### Calculated densities of states near the Fermi level for crystals of space group P6_3/mmc

Here are 10 crystals of space group P6_3/mmc with their densities of states near the Fermi level, calculated with PBE using FLEUR MaX-R8.1. The crystal structures were relaxed with PBEsol before these calculations. Only the mean atomic mass is not a result of the calculations, since it follows from the formula.

| crystal | DOS within 0.2 eV of the Fermi level (states/eV per atom) | mean atomic mass (u) |
|---|---|---|
| GaAu2 | 0.31 | 154.55 |
| Pt2Ge | 0.53 | 154.26 |
| Ru3W | 1.02 | 121.76 |
| CsHfBr3 | 0.44 | 110.22 |
| ZrAs | 0.31 | 83.07 |
| Ge | 0.45 | 72.63 |
| Zr2MoC | 0.98 | 72.60 |
| Sc2In | 1.35 | 68.24 |
| V2AlC | 0.55 | 35.22 |
| Si | 0.39 | 28.09 |

The density of states near the Fermi level and the mean atomic mass don't seem to be related in any clear way here.